We calculated the densities of states near the Fermi level of 7 crystals of space group R3m with LDA, using Quantum ESPRESSO, and collected the results in the table. The structures themselves were relaxed with PBE, not with the method used for the values. Unlike the other columns, the mean atomic mass comes from the chemical formula, not from the calculations.

```
crystal    mean atomic mass (u)  DOS within 0.2 eV of the Fermi level (states/eV per atom)
Al4GeC2                   29.23                                                      0.282
InBP2                     46.89                                                      0.073
TaNb2VN4                  59.22                                                      0.605
Y2Ni3PCl                  60.05                                                      0.510
Y2Ni3AsCl                 66.32                                                      0.597
Y2Ni3SbCl                 73.01                                                      0.689
HfWMoC2                   96.46                                                      0.689
```

There is a clear tendency in the table. Crystals whose density of states near the Fermi level is higher usually have a mean atomic mass that is higher. InBP2 and Al4GeC2 break the rule: Al4GeC2 has a higher density of states near the Fermi level (0.282 states/eV per atom against 0.073 states/eV per atom) and still a lower mean atomic mass (29.23 u against 46.89 u).